Let's start with the table. It holds the effective electron mass and Debye temperature of 12 crystals that contain oxygen, all computed with PBE in SIESTA.

```
crystal           structure  electron mass (mₑ)  elastic Debye temperature (K)
K2MgO2                 Immm                 0.4                          315.4
ZnCdW2O8                 P2                 1.6                          318.6
SrPbO2               P4/mmm                 0.1                          321.1
Na4SeSO8               F222                 0.8                          385.3
MgZnRh4O8             F-43m                 0.6                          415.9
ZrO2               P4_2/nmc                 0.8                          418.2
NbAlO4               I4_1/a                 1.8                          452.9
Sc2AlInO6                R3                 0.5                          592.5
KTaO3      cubic perovskite                 0.4                          597.2
BaTiO3     cubic perovskite                 0.6                          604.3
ZrO2               fluorite                 0.8                          631.8
YAlO3      cubic perovskite                 0.5                          787.5
```

The Debye temperature spans from 315.4 K for K2MgO2 up to 787.5 K for YAlO3. Sorting by Debye temperature tells you little about the effective electron mass. The two don't follow each other in any obvious way in this set.